### Volume per atom and formation energy in crystals that contain strontium

Listed are 17 crystals that contain strontium with their volume per atom and formation energy, as calculated with PBE in GPAW. Mean atomic mass is fixed by the formula and needs no calculation.

```
crystal     structure  mean atomic mass (u)  volume per atom (Å³)  formation energy (eV/atom)
Sr2ZrTiO6      P4/mmm                    41                13.341                      -3.178
SrCaHfTiO6      F-43m                    45                13.047                      -3.153
SrTiO3           P4mm                    37                12.324                      -3.121
SrLaAlO4         I4mm                    45                13.000                      -3.109
BaSrTi2O6       Fm-3m                    42                12.683                      -3.082
Sr2HfTaO6      P4/mmm                    63                13.896                      -3.048
SrCaTiNbO6      F-43m                    36                12.577                      -2.963
SrCuF3           P2/m                    42                21.525                      -2.623
SrMoO4         I4_1/a                    41                15.174                      -2.574
BaSrMgTeO6      F-43m                    47                13.366                      -2.270
BaSrCuO3         Imm2                    56                16.368                      -1.960
SrAgSeBr       P4/nmm                    89                26.754                      -1.244
SrZrNi4Si4       P4mm                    53                15.179                      -0.651
SrCaGe           Pnma                    67                31.134                      -0.603
SrSc2HfGe2       I4mm                    84                23.921                      -0.389
BaSrPb6         Fm-3m                   184                33.037                      -0.368
SrTi2Si2        P-3m1                    48                24.042                      -0.208
```

The volume per atom ranges from 12.324 Å³ for SrTiO3 to 33.037 Å³ for BaSrPb6. A higher formation energy tends to go with a larger volume per atom. SrCaTiNbO6 departs from this: its formation energy is higher than that of Sr2ZrTiO6 (-2.963 eV/atom against -3.178 eV/atom), yet its volume per atom is smaller (12.577 Å³ against 13.341 Å³). For the 10 crystals that contain oxygen, the mean volume per atom is 13.578 Å³, against 25.085 Å³ for the others.